Computed elastic constant C44 and volume per atom across crystals that contain cobalt

For this table we calculated the elastic constant C44 and volume per atom of 7 crystals that contain cobalt, using optB88-vdW as implemented in SIESTA 5.4.2.

\begin{tabular}{lrrr}
\hline
crystal & structure & C44 (GPa) & volume per atom (Å³) \\
\hline
CoCl2 & R-3m & 7 & 20.505 \\
Ti2Co & antifluorite & 0 & 16.068 \\
CoPt3 & Cu3Au type & 102 & 14.737 \\
TiCo2Sn & Heusler & 91 & 14.096 \\
CoSi2 & fluorite & 79 & 13.098 \\
TiMnCo2 & Heusler & 97 & 12.366 \\
AlCo & CsCl type & 137 & 11.734 \\
\hline
\end{tabular}

- Looking at volume per atom and elastic constant C44 side by side, most crystals with a larger volume per atom show a lower elastic constant C44.
- One exception is CoPt3. Its volume per atom is larger than that of CoSi2 (14.737 Å³ against 13.098 Å³), yet its elastic constant C44 is higher (102 GPa against 79 GPa).
- The highest elastic constant C44 in this set belongs to AlCo (137 GPa). The lowest belongs to Ti2Co (0 GPa).